Volume per atom, band gap and density across crystals of three elements

The table below lists volume per atom, band gap and density for 9 crystals of three elements. All values were calculated with PBE+D3 in SIESTA.

```
crystal            volume per atom (Å³)  band gap (eV)  density (g/cm³)
RbK5S6 (Amm2)                     31.00            1.4             2.11
CaCO3 (R-3c)                      12.45            5.0             2.67
Si2GeO6 (C222)                    14.76            4.3             2.81
CsGaS2 (C2/c)                     32.12            3.1             3.45
ZnCdP4 (F222)                     20.46            0.8             4.08
GaInSb2 (F-43m)                   32.96            0.0             5.39
Sb2TeSe2 (R-3m)                   29.53            0.2             5.95
Ge3Sn3N8 (R3)                     13.41            0.7             6.07
InCuO2 (P6_3/mmc)                 14.15            0.2             6.17
```

- The band gap of CaCO3 is the largest here, 5.0 eV. The band gap of GaInSb2 is the smallest, 0.0 eV.
- Crystals with a higher density mostly have a smaller band gap. It is a tendency, not a strict rule.
- Compare Si2GeO6 with RbK5S6. Si2GeO6 has the higher density of the two, 2.81 g/cm³ against 2.11 g/cm³. Its band gap is still larger, 4.3 eV against 1.4 eV.
- 3 crystals in the table contain oxygen. Their mean band gap is 3.2 eV, against 1.0 eV for the others.